We calculated the distance to the site's neighbours and change in volume per atom of 13 tin-doped crystals with PBE in VASP 6.6.1, and the table collects the results.

| crystal | crystal structure | defect | mean distance to neighbours (Å) | change in volume (%) |
|---|---|---|---|---|
| Bi13O20 | I23 | Sn-doped, cell of 33 atoms | 2.00 | -1.92 |
| In4SbAs3 | P-43m | Sn-doped, cell of 32 atoms | 2.79 | 0.10 |
| BaAlGe | P-6m2 | Sn-doped, +2.25% biaxial strain in the (0001) plane, cell of 24 atoms | 2.74 | 0.16 |
| ZnCdO2 | P3m1 | Sn-doped, cell of 48 atoms | 2.11 | 0.39 |
| ZrHfCN | R3m | Sn-doped, cell of 28 atoms | 2.35 | 0.61 |
| InAgO2 | P6_3/mmc | Sn-doped, cell of 32 atoms | 2.14 | 0.67 |
| NaLiNb2O6 | R3 | Sn-doped, cell of 40 atoms | 2.06 | 0.89 |
| Al4SbAs2P | P3m1 | Sn-doped, cell of 32 atoms | 2.61 | 2.27 |
| RuSi | CsCl type | Sn-doped, cell of 32 atoms | 2.64 | 2.28 |
| Sc2GaInO6 | R3 | Sn-doped, cell of 40 atoms | 2.13 | 2.40 |
| GaAlSb2 | R3m | Sn-doped, cell of 28 atoms | 2.86 | 2.72 |
| CoSi2 | I4/mmm | Sn-doped, −1.2% biaxial strain in the (001) plane, cell of 24 atoms | 2.44 | 2.79 |
| Al5InN6 | Cm | Sn-doped, cell of 36 atoms | 2.15 | 2.97 |

The change in volume per atom does not follow the distance to the site's neighbours in any clear way here.